## Films with (11-20) faces: computed surface energy and mean nearest-neighbour distance

The calculations covered 15 films with (11-20) faces. They were done in UPET 0.3.1 with PET-MAD-S 1.6. The table records the surface energy and mean nearest-neighbour distance for each.

```
crystal           crystal structure    film  surface energy (J/m²)  mean nearest-neighbour distance (Å)
Ta2C(11-20)               CdI2 type   7.7 Å                   3.81                                2.124
WN(11-20)                   WC type   5.7 Å                   1.91                                2.096
NbMoN2(11-20)                 P-6m2   8.8 Å                   1.79                                2.102
LiNbO3(11-20)                   R3c   5.1 Å                   1.04                                1.849
Al3CuAg(11-20)                 P3m1   8.5 Å                   1.02                                2.530
Al3Ga2As5(11-20)                R3m   8.0 Å                   0.78                                2.433
AlInAs2(11-20)                  R3m   4.2 Å                   0.55                                2.451
ScTlSe2(11-20)                 R-3m   7.8 Å                   0.54                                2.743
GaInSb2(11-20)                  R3m  11.4 Å                   0.48                                2.690
Ca2SbCl(11-20)                 P3m1   4.6 Å                   0.45                                2.802
MgZn2Te3(11-20)                P3m1   4.4 Å                   0.29                                2.599
In2Bi(11-20)                  P-6m2  10.9 Å                   0.29                                3.189
In2TeSe(11-20)                 R-3m   4.2 Å                   0.28                                2.800
LiCl(11-20)                wurtzite   9.8 Å                   0.24                                2.316
Hg3Te2S(11-20)                 P3m1   6.7 Å                   0.18                                2.664
```

Ta2C(11-20) had the highest surface energy in the table, 3.81 J/m². Hg3Te2S(11-20) had the lowest, 0.18 J/m². A higher surface energy generally went with a smaller mean nearest-neighbour distance. This was a tendency, not a strict rule.

ScTlSe2(11-20) went against this. Its surface energy was higher than that of LiCl(11-20) (0.54 J/m² against 0.24 J/m²). Yet its mean nearest-neighbour distance was larger: 2.743 Å against 2.316 Å. The surface energy was almost equal for LiNbO3(11-20) (1.04 J/m²) and Al3CuAg(11-20) (1.02 J/m²). The mean nearest-neighbour distance was not: 1.849 Å and 2.530 Å.